### The ionisation energy and minimum direct gap of films that contain gallium

The following table lists 10 films that contain gallium together with their ionisation energy and minimum direct gap, values that were obtained from r2SCAN calculations carried out in GPAW 26.7.0. Structural relaxation had been performed earlier with PBE, and the resulting crystal structures were used as they were.

| crystal | crystal structure | film | ionisation energy (eV) | minimum direct gap (eV) |
|---|---|---|---|---|
| Ga4SbAs2P(010) | Cm | 4.1 Å | 5.5 | 1.97 |
| Ga3As2P(010) | Imm2 | 12.0 Å | 5.3 | 1.57 |
| LiGaAsI(11-20) | R3m | 10.4 Å | 5.2 | 1.32 |
| GaN(10-10) | wurtzite | 13.9 Å | 6.0 | 1.98 |
| GaP(110) | zinc blende | 15.6 Å | 5.6 | 2.09 |
| GaAs(110) | zinc blende | 10.2 Å | 5.2 | 1.28 |
| Ga5SbAs4(010) | Cm | 6.2 Å | 5.2 | 0.92 |
| AlGa5N6(10-10) | P31m | 9.6 Å | 6.2 | 2.38 |
| GaCuPCl(11-20) | R3m | 7.7 Å | 5.6 | 2.17 |
| AlGaSbP(11-20) | – | 8 Å, Sb at the surface | 5.3 | 1.48 |

In most cases, a crystal whose minimum direct gap is larger than that of another also has the higher ionisation energy of the two, though some pairs depart from this pattern. The comparison between GaCuPCl(11-20) and GaN(10-10) does not fit this picture. The minimum direct gap of GaCuPCl(11-20) is 2.17 eV, larger than the 1.98 eV of GaN(10-10), but the ionisation energy of GaCuPCl(11-20) is lower, at 5.6 eV compared with 6.0 eV.